The table lists the outward shift of the neighbours and maximum shift of a host atom of 14 point defects in crystals that contain tellurium, as calculated at the MACE-MPA-0 level with MACE.

| crystal | crystal structure | defect | mean outward shift of neighbours (Å) | max. shift of a host atom (Å) |
|---|---|---|---|---|
| LiGaTe2 | P-4m2 | Ga vacancy, cell of 31 atoms | -0.307 | 0.34 |
| GeTe | R3m | Ge-on-Te antisite, cell of 32 atoms | -0.286 | 0.29 |
| Zn2CdTe3 | Cm | Cd vacancy (site 1 of 2), cell of 35 atoms | -0.252 | 0.30 |
| Al2CdTe4 | I-4 | Al-on-Cd antisite, cell of 35 atoms | -0.181 | 0.18 |
| Y8SbAs3Te4 | R-3m | Te vacancy (site 1 of 2), cell of 31 atoms | -0.120 | 0.14 |
| ScBi2SbTe4Se2 | – | Te vacancy (next to 3 Bi, 2 Sb and 1 Sc), sheet, cell of 19 atoms | -0.092 | 0.32 |
| Cd2TeSe | P3m1 | Se vacancy (site 1 of 3), cell of 35 atoms | 0.018 | 1.04 |
| MgZn5Te2S4 | P3m1 | S vacancy (site 2 of 4), cell of 35 atoms | 0.026 | 0.74 |
| Zr2TeSeS2 | – | Te-on-Se antisite, sheet, cell of 36 atoms | 0.033 | 0.06 |
| Ge3Sb2Te3Se3 | Cm | Sb vacancy (6-fold site), cell of 32 atoms | 0.062 | 0.28 |
| GeSb2Te3Se | – | Te-on-Se antisite, sheet, cell of 28 atoms | 0.073 | 0.11 |
| Ba2YInTe5 | Cmc2_1 | Ba vacancy (site 2 of 2), cell of 35 atoms | 0.074 | 0.12 |
| CoNi2TeO6 | R3 | Ni-on-Te antisite, cell of 40 atoms | 0.094 | 0.37 |
| Mg2Cd2Te3Se | Pmmm | Se vacancy, cell of 31 atoms | 0.310 | 0.40 |

Of all entries, the Se vacancy in Mg2Cd2Te3Se has the largest outward shift of the neighbours and the Ga vacancy in LiGaTe2 the smallest, with 0.310 Å and -0.307 Å respectively. No clear relation between the outward shift of the neighbours and the maximum shift of a host atom is apparent in this table. The 6 crystals that contain selenium have a mean outward shift of the neighbours of 0.067 Å, while the mean for the others is -0.119 Å.